## Calculated longitudinal speed of sound, Poisson's ratio and Debye temperature of crystals of space group C2/m

This table lists 13 crystals of space group C2/m together with their longitudinal speed of sound, Poisson's ratio and Debye temperature, each computed with SevenNet-l3i5 as implemented in SevenNet.

```
crystal     longitudinal speed of sound (km/s)  Poisson's ratio  elastic Debye temperature (K)
La2YAu3O6                                  4.1           0.4086                          203.1
NiPt2Ir2                                   4.3           0.3439                          285.7
CoRu5Sn6                                   4.4           0.3829                          240.9
Cu2PdPt                                    4.4           0.3561                          293.0
Ni2PdPt                                    4.7           0.3529                          311.9
Ta2Nb3P5                                   4.8           0.3952                          267.1
Co4Ir                                      5.3           0.2805                          429.0
Mg6CdHgF16                                 5.5           0.3076                          415.6
Sc2NbCoO6                                  5.6           0.3150                          414.9
HfWMo2N4                                   5.7           0.3196                          442.3
HfTiSn2O8                                  6.8           0.2955                          528.2
Ga3AlN4                                    7.4           0.3120                          607.8
Zr2Ti3N5                                   8.5           0.2772                          712.9
```

A higher Poisson's ratio is, for the most part, accompanied by a lower Debye temperature. One exception is Ga3AlN4 relative to Co4Ir. The Poisson's ratio is 0.3120 for Ga3AlN4 and 0.2805 for Co4Ir, but the Debye temperature of Ga3AlN4, 607.8 K, is higher than the 429.0 K of Co4Ir.